Crystals that contain sulfur: minimum direct gap and effective electron mass

For this exercise I calculated the minimum direct gap and effective electron mass of 13 crystals that contain sulfur with WC, running FLEUR, and collected the results in the table below. I took crystal structures that had already been relaxed with PBE. I did not calculate the mean atomic mass. It comes directly from the chemical formula. These results do not show that every crystal here can be made, and a few exist only on paper.

```
crystal    structure  minimum direct gap (eV)  electron mass (mₑ)  mean atomic mass (u)
GePb2SeS2       P3m1                      0.4                0.21                   105
ZrCuAgS3        Cmcm                      0.5                0.37                    60
LaAgTeS       P2_1/c                      0.6                0.36                   102
Zn4HgS5          R3m                      0.7                0.12                    62
Ga2CS            R3m                      1.1                0.32                    46
FeS2            Pnnm                      1.2                1.46                    40
Zn4CdS5          R3m                      1.4                0.15                    53
Na2S        P6_3/mmc                      1.6                0.23                    26
B2TeS2        I4_1md                      1.7                0.93                    43
Cs2Ga2SO3       R-3m                      1.8                0.22                    61
K4SnS4         P-43m                      1.9                0.41                    45
SrMgS2          R-3m                      2.9                0.44                    44
CaS        rock salt                      3.1                0.42                    36
```

The minimum direct gap ranges from 0.4 eV for GePb2SeS2 up to 3.1 eV for CaS. Crystals with a larger minimum direct gap mostly have a lower mean atomic mass. Among the exceptions I count Cs2Ga2SO3 and FeS2. Here the crystal with the larger minimum direct gap, Cs2Ga2SO3 (1.8 eV against 1.2 eV), has the higher mean atomic mass (61 u against 40 u). SrMgS2 and Na2S likewise go against the trend. I get 2.9 eV and 1.6 eV for the minimum direct gap of SrMgS2 and Na2S, so SrMgS2 has the larger minimum direct gap. Its mean atomic mass, however, is higher: 44 u for SrMgS2 and 26 u for Na2S.